Crystals with the Heusler structure: minimum optical phonon frequency and lattice parameter a

For 14 crystals with the Heusler structure, minimum optical phonon frequency and lattice parameter a were calculated with PET-OMAD-S using UPET 0.3.1. The results are tabulated below.

```
crystal,min. optical phonon at Γ (cm⁻¹),a (Å)
Ti2NiMo,204.7,6.0796
Ti2IrMo,181.9,6.1766
Ti2AlMo,177.1,6.2704
TiNbAl2,170.8,6.3618
TiCu2Pt,163.0,5.9542
RuWSi2,146.0,5.9519
TaGaNi2,135.7,5.9050
LuTlCu2,104.3,6.5210
Ta2HgMo,103.8,6.5282
Ta2CdMo,101.4,6.5201
ScCdAg2,97.6,6.6472
Sc2PdPt,69.3,6.5174
Sc2GaPt,61.7,6.5691
Ca2AgAu,58.1,7.1979
```

- The lattice parameter a ranges from 5.9050 Å for TaGaNi2 to 7.1979 Å for Ca2AgAu.
- A larger lattice parameter a generally goes with a lower minimum optical phonon frequency in this set.
- The trend does not hold for Ti2IrMo and TaGaNi2. With 6.1766 Å against 5.9050 Å, the lattice parameter a of Ti2IrMo is larger, while its minimum optical phonon frequency, 181.9 cm⁻¹ against 135.7 cm⁻¹, is higher.
- Separating the 5 crystals that contain titanium gives a mean lattice parameter a of 6.1685 Å for them and 6.4842 Å for the rest.